### Comparing elastic constant C44 and elastic constant C13 across crystals of space group P-6m2

The elastic constant C44 and elastic constant C13 shown below were not measured but calculated, with PET-MAD-S 1.6 in UPET 0.3.1, for 6 crystals of space group P-6m2. The mean atomic mass is listed only for comparison, since it can be found from the formula without any calculation.

```
crystal    C44 (GPa)  mean atomic mass (u)  C13 (GPa)
NbW4MoC6       193.7                    83      150.0
YNbSeN2         51.7                    58       90.2
ZrTi7S8         99.3                    43       82.0
HfTiN2         154.8                    64       76.0
Zr4CdGeC2       38.2                    72       66.3
Ca2Y2Sb2C       33.9                    73       32.8
```

Of all the crystals listed, NbW4MoC6 has the highest elastic constant C44 (193.7 GPa) and Ca2Y2Sb2C the lowest (33.9 GPa). The elastic constant C13 and the elastic constant C44 generally go up together here: where the elastic constant C13 is higher, the elastic constant C44 is usually higher too. We should not expect the rule to hold for every pair. For YNbSeN2 and HfTiN2, the elastic constant C13 values are 90.2 GPa and 76.0 GPa, so YNbSeN2 has the higher one, but the elastic constant C44 values are 51.7 GPa and 154.8 GPa, and the elastic constant C44 of YNbSeN2 is lower.